Calculations with r2SCAN in GPAW 26.7.0 give the gap between filled and empty levels and substitution energy of 8 carbon-doped crystals that contain nitrogen, collected in the table below.

```
crystal    crystal structure                     defect  gap between filled and empty levels (eV)  substitution energy (eV)
AlBN2                     Pm  C-doped, cell of 32 atoms                                     0.761                     3.424
BN                  wurtzite  C-doped, cell of 36 atoms                                     0.000                     4.593
Si3Ge3N8                Imm2  C-doped, cell of 28 atoms                                     0.000                     3.681
SiGe5N8                   Pm  C-doped, cell of 28 atoms                                     1.329                     2.782
InN                 wurtzite  C-doped, cell of 36 atoms                                     0.000                     3.196
YScAlInN4                 Cm  C-doped, cell of 32 atoms                                     0.572                     3.596
YScInN3                   Cm  C-doped, cell of 24 atoms                                     0.000                     3.720
Si2GeN4                  R3m  C-doped, cell of 28 atoms                                     0.000                     3.792
```

C-doped BN tops the list for substitution energy with 4.593 eV, while C-doped SiGe5N8 comes last with 2.782 eV. As a rule, the gap between filled and empty levels falls as the substitution energy rises in this table. C-doped YScAlInN4 and C-doped InN go against this tendency. C-doped YScAlInN4 has the higher substitution energy (3.596 eV against 3.196 eV), yet its gap between filled and empty levels is larger than that of C-doped InN: 0.572 eV compared with 0.000 eV. Energies of the defects, all neutral, are given for atoms exchanged with the pure elements.